# Computed change in volume per atom and distance to the site's neighbours of selected point defects in crystals that contain nitrogen

The table below lists the change in volume per atom and distance to the site's neighbours of 8 point defects in crystals that contain nitrogen, calculated with PBEsol in VASP 6.6.1.

| crystal | crystal structure | defect | change in volume (%) | mean distance to neighbours (Å) |
|---|---|---|---|---|
| GaInN2 | P3m1 | Ge-doped, cell of 36 atoms | 0.606 | 1.9335 |
| AlGa2N3 | P3m1 | 5.56% C | 0.741 | 1.9574 |
| Cu2NF | P-4m2 | 25% O | -2.935 | 2.0196 |
| GaIn5N6 | P3m1 | Zn-doped, cell of 36 atoms | -1.492 | 2.0288 |
| Ti2CN | R-3m | 25% W | 1.593 | 2.1585 |
| NbN | WC type | 12.5% C, −0.5% biaxial strain in the (0001) plane | -0.121 | 2.2232 |
| AgNO3 | R3c | 25% Cd | -0.551 | 2.3464 |
| Sc4AlN5 | Immm | 10% Ge | 11.780 | 2.5597 |

The distance to the site's neighbours does not follow the change in volume per atom in any clear way here. Among the 3 crystals that contain gallium, the distance to the site's neighbours averages 1.9732 Å, while the others average 2.2615 Å. The distance to the site's neighbours ranges from 1.9335 Å for Ge-doped GaInN2 to 2.5597 Å for Sc4AlN5 with 10% Ge.